Mean nearest-neighbour distance, electron affinity and ionisation energy of films that contain antimony

We ran PBEsol calculations in VASP 6.6.1 on 9 films that contain antimony, and what you see in the table are the resulting mean nearest-neighbour distance, electron affinity and ionisation energy.

```
crystal              crystal structure                    film  mean nearest-neighbour distance (Å)  electron affinity (eV)  ionisation energy (eV)
Ge2Sb2Te5(010)                      Cm                  12.0 Å                               2.7887                     4.1                    4.57
Li9BiSb2(001)                     Immm                  13.9 Å                               2.7527                     2.9                    3.71
CaZn2Sb2(10-11)                  P-3m1                  10.2 Å                               2.7184                     3.7                    4.04
InAlSb2(11-20)                     R3m                   6.7 Å                               2.7068                     4.7                    4.79
GaIn4Sb3As2(11-20)                 R3m                   4.4 Å                               2.6400                     3.8                    4.93
Al2In3Sb4As(11-20)                 R3m                   4.4 Å                               2.6364                     3.8                    5.05
In3SbAsP(010)                     Imm2                   6.5 Å                               2.6275                     4.6                    4.70
Ga2In3SbAs4(100)                  Imm2                   8.5 Å                               2.5421                     4.0                    4.74
Al4Ga2Sb3As3(11-20)                  –  9 Å, As at the surface                               2.5242                     4.2                    4.94
```

There's a tendency here in the other direction. Where the mean nearest-neighbour distance is larger, the ionisation energy is usually lower. If you compare InAlSb2(11-20) with In3SbAsP(010), it goes against the trend. InAlSb2(11-20) has the larger mean nearest-neighbour distance (2.7068 Å against 2.6275 Å), and still its ionisation energy (4.79 eV) is higher than that of In3SbAsP(010) (4.70 eV). Averaged over the 5 crystals that contain arsenic, the ionisation energy is 4.87 eV, while the others come to 4.28 eV. The ionisation energy spans from 3.71 eV for Li9BiSb2(001) up to 5.05 eV for Al2In3Sb4As(11-20).